Listed below are 10 crystals that contain gallium with their band gap, effective electron mass and effective hole mass, as obtained from r2SCAN+rVV10 calculations in VASP 6.6.1. The crystal structures used here had been relaxed beforehand with PBEsol. No calculation is required for the mean atomic mass, which is fixed by the formula.

| crystal | structure | mean atomic mass (u) | band gap (eV) | electron mass (mₑ) | hole mass (mₑ) |
|---|---|---|---|---|---|
| AlGa5N6 | P3m1 | 38 | 2.55 | 0.21 | 0.55 |
| YGaN2 | R-3m | 47 | 1.98 | 0.42 | 0.73 |
| Sc2GaInS6 | Cm | 47 | 1.78 | 0.83 | 0.74 |
| AlGa2AsP2 | P3m1 | 51 | 1.75 | 0.37 | 0.25 |
| AlGaInN3 | Cm | 42 | 1.73 | 0.18 | 0.49 |
| Al2Ga2InP5 | I-4m2 | 46 | 1.61 | 0.32 | 0.30 |
| ScGaN2 | P3m1 | 36 | 1.35 | 0.47 | 0.67 |
| Y2ScGaN4 | R3m | 44 | 0.95 | 0.33 | 0.65 |
| Ga5SbAs2P2 | I-4m2 | 68 | 0.86 | 0.09 | 0.15 |
| ZnGa2GeO6 | I4/m | 37 | 0.54 | 0.40 | 1.03 |

Of all entries, Sc2GaInS6 has the largest effective electron mass, at 0.83 mₑ, and Ga5SbAs2P2 the smallest, at 0.09 mₑ. For most crystals in the table, a larger effective electron mass is accompanied by a larger effective hole mass. One deviation is found for AlGa2AsP2 and AlGa5N6. The effective electron mass is 0.37 mₑ for AlGa2AsP2 and 0.21 mₑ for AlGa5N6, while the effective hole mass is 0.25 mₑ and 0.55 mₑ, so the effective hole mass of AlGa2AsP2 is smaller despite its larger effective electron mass. Another exception is given by ScGaN2 and ZnGa2GeO6. Although the effective electron mass of ScGaN2 is larger than that of ZnGa2GeO6 (0.47 mₑ against 0.40 mₑ), the effective hole mass of ScGaN2 is smaller (0.67 mₑ against 1.03 mₑ).